Below are the density and minimum optical phonon frequency of 14 crystals of space group Fd-3m. They were calculated with MACE, using MACE-MPA-0.

```
crystal,density (g/cm³),min. optical phonon at Γ (cm⁻¹)
ZrS2,3.54,45
Si3N4,3.91,306
LiGa,4.19,152
SnS2,4.24,58
MgNiO2,4.94,176
RbTe2O6,4.96,39
Co3S4,5.06,108
AlCu,5.49,111
La2Ti2O7,5.60,-149
Ga2Ge2O7,6.03,-140
Sn2Sb2O7,6.59,-209
Lu2Zr2O7,7.49,-38
Ta2Hg2O7,9.73,30
Hf3N4,10.69,41
```

The calculated minimum optical phonon frequency was highest for Si3N4 (306 cm⁻¹) and lowest for Sn2Sb2O7 (-209 cm⁻¹). Minimum optical phonon frequency and density tended to move in opposite directions: where the minimum optical phonon frequency was higher, the density was mostly lower. Hf3N4 was an exception when compared with La2Ti2O7. Its minimum optical phonon frequency was higher, 41 cm⁻¹ against -149 cm⁻¹, and yet its density was higher, 10.69 g/cm³ against 5.60 g/cm³. The mean minimum optical phonon frequency was -42 cm⁻¹ for the 7 crystals that contain oxygen, and 117 cm⁻¹ for the rest.

For the phonon frequencies below, imaginary modes were recorded with a negative sign. The presence of such a mode showed that the structure did not correspond to a stable form.